# Table of lattice parameter a and effective hole mass for crystals of space group I4_1/a

The table lists the lattice parameter a and effective hole mass of 11 crystals of space group I4_1/a, calculated with r2SCAN in the unnamed plane-wave code. The mean atomic mass is derived from the formula alone.

```json
[
  {"crystal": "ZnMoO4", "mean atomic mass (u)": 38, "a (Å)": 4.7886, "hole mass (mₑ)": 3.014},
  {"crystal": "Li4HN", "mean atomic mass (u)": 7, "a (Å)": 4.8319, "hole mass (mₑ)": 2.566},
  {"crystal": "ScNbO4", "mean atomic mass (u)": 34, "a (Å)": 4.9963, "hole mass (mₑ)": 1.854},
  {"crystal": "LuNbO4", "mean atomic mass (u)": 55, "a (Å)": 5.1344, "hole mass (mₑ)": 2.060},
  {"crystal": "NbBiO4", "mean atomic mass (u)": 61, "a (Å)": 5.3220, "hole mass (mₑ)": 1.263},
  {"crystal": "HfGeS4", "mean atomic mass (u)": 63, "a (Å)": 5.9277, "hole mass (mₑ)": 0.631},
  {"crystal": "CaWS4", "mean atomic mass (u)": 59, "a (Å)": 6.2269, "hole mass (mₑ)": 1.315},
  {"crystal": "SrWS4", "mean atomic mass (u)": 67, "a (Å)": 6.3748, "hole mass (mₑ)": 1.472},
  {"crystal": "LaNbS4", "mean atomic mass (u)": 60, "a (Å)": 6.4425, "hole mass (mₑ)": 1.134},
  {"crystal": "BaWS4", "mean atomic mass (u)": 75, "a (Å)": 6.5180, "hole mass (mₑ)": 1.417},
  {"crystal": "LaNbSe4", "mean atomic mass (u)": 91, "a (Å)": 6.7344, "hole mass (mₑ)": 0.945}
]
```

The effective hole mass mostly falls as the lattice parameter a rises across the table. One exception is BaWS4. It has a larger lattice parameter a than HfGeS4, 6.5180 Å against 5.9277 Å, but a larger effective hole mass, 1.417 mₑ against 0.631 mₑ.

For the 5 crystals that contain sulfur, the mean effective hole mass comes to 1.194 mₑ. For the others it comes to 1.950 mₑ. The effective hole mass follows no single direction along CaWS4 1.315 mₑ, SrWS4 1.472 mₑ, BaWS4 1.417 mₑ, where only one element changes down its group.